## Table of volume per atom and elastic constant C12 for crystals of space group Pm-3m

Calculated values of volume per atom and elastic constant C12 for 6 crystals of space group Pm-3m follow. Method: SevenNet-l3i5. Program: SevenNet.

| crystal | volume per atom (Å³) | C12 (GPa) |
|---|---|---|
| Ti3NbN4 | 10.008 | 184.41 |
| Hf3NbN4 | 11.488 | 161.28 |
| Zr3NbN4 | 11.955 | 136.83 |
| Ca3ZnO4 | 13.222 | 70.74 |
| La3GaO | 25.711 | 46.38 |
| Te5S3 | 26.986 | 80.00 |

Ti3NbN4 has the highest elastic constant C12 in the table (184.41 GPa), La3GaO the lowest elastic constant C12 (46.38 GPa). As a rule, the elastic constant C12 is lower where the volume per atom is larger. The tendency fails for Te5S3 compared with Ca3ZnO4: volume per atom 26.986 Å³ against 13.222 Å³, yet elastic constant C12 80.00 GPa against 70.74 GPa, so its elastic constant C12 is higher despite its larger volume per atom.